### Table of maximum atomic spin moment and Poisson's ratio for crystals of two elements

Each row gives one of 6 crystals of two elements. The columns hold the maximum atomic spin moment and Poisson's ratio, as calculated with PBEsol in VASP 6.6.1.

```
crystal,max. spin moment of an atom (μB),Poisson's ratio
TbBi (rock salt),5.70,0.274
Fe3Cu (Cu3Au type),1.98,0.291
FePd (WC type),2.81,0.331
MnO (rock salt),4.13,0.368
CoAs (wurtzite),0.31,0.373
AlCo3 (Cu3Au type),1.28,0.388
```

The Poisson's ratio is highest for AlCo3, with 0.388. It is lowest for TbBi, with 0.274. Where the maximum atomic spin moment is larger, the Poisson's ratio is mostly lower. Compare MnO with Fe3Cu. The maximum atomic spin moment of MnO is larger, at 4.13 μB versus 1.98 μB. Its Poisson's ratio, at 0.368 versus 0.291, is higher all the same.